We calculated maximum shift of a host atom and defect formation energy for 10 phosphorus interstitials. The method was PET-OMat-S and the program was UPET. The results are collected in the table below.

<table>
<tr><th>crystal</th><th>crystal structure</th><th>defect</th><th>max. shift of a host atom (Å)</th><th>defect formation energy (eV)</th></tr>
<tr><td>Al3AsP2</td><td>P3m1</td><td>P interstitial, −1.2% biaxial strain in the (0001) plane, cell of 25 atoms</td><td>0.758</td><td>3.32</td></tr>
<tr><td>Ga4AsP3</td><td>P-4m2</td><td>P interstitial, cell of 33 atoms</td><td>0.757</td><td>3.12</td></tr>
<tr><td>Al2Ga3InP6</td><td>Cm</td><td>P interstitial, cell of 25 atoms</td><td>1.057</td><td>3.09</td></tr>
<tr><td>Ga3As2P</td><td>Imm2</td><td>P interstitial, cell of 31 atoms</td><td>1.333</td><td>2.80</td></tr>
<tr><td>In2AsP</td><td>R3m</td><td>P interstitial, cell of 29 atoms</td><td>1.153</td><td>2.28</td></tr>
<tr><td>AlGa3SbAs2P</td><td>Cm</td><td>P interstitial, cell of 33 atoms</td><td>0.732</td><td>2.17</td></tr>
<tr><td>CdP2</td><td>Pna2_1</td><td>P interstitial, cell of 25 atoms</td><td>0.989</td><td>1.87</td></tr>
<tr><td>In3SbP2</td><td>P3m1</td><td>P interstitial, +2% biaxial strain in the (0001) plane, cell of 25 atoms</td><td>2.193</td><td>1.72</td></tr>
<tr><td>Ga4P3N</td><td>P-4m2</td><td>P interstitial, cell of 33 atoms</td><td>0.894</td><td>1.24</td></tr>
<tr><td>In4SbAs2P</td><td>Cmmm</td><td>P interstitial, cell of 33 atoms</td><td>0.474</td><td>0.60</td></tr>
</table>

For the defect formation energy, the two ends of the range are the P interstitial in Al3AsP2 and the P interstitial in In4SbAs2P. The P interstitial in Al3AsP2 sits at the top with 3.32 eV, and the P interstitial in In4SbAs2P sits at the bottom with 0.60 eV. The maximum shift of a host atom and the defect formation energy show no clear relation in this table. It helps to look at a subset. Among the crystals, 3 contain antimony. Their mean defect formation energy is 1.50 eV, against 2.53 eV for the remaining ones. All defects here carry no charge, and their energies refer to atoms exchanged with the pure elements.